The table below gives the in-plane Young's modulus and mean nearest-neighbour distance of 6 single layers, all calculated with GFN1-xTB in tblite.

```
crystal  in-plane Young's modulus (N/m)  mean nearest-neighbour distance (Å)
GaN                                59.5                               1.9207
WMoSe4                             90.1                               2.5331
MoSe2                              74.3                               2.5716
Si                                 56.9                               2.2956
WMoSeS3                            94.3                               2.4397
BP                                124.7                               1.8649
```

Within this set, knowing the mean nearest-neighbour distance of a crystal says little about its in-plane Young's modulus. The mean nearest-neighbour distance ranges from 1.8649 Å for BP to 2.5716 Å for MoSe2.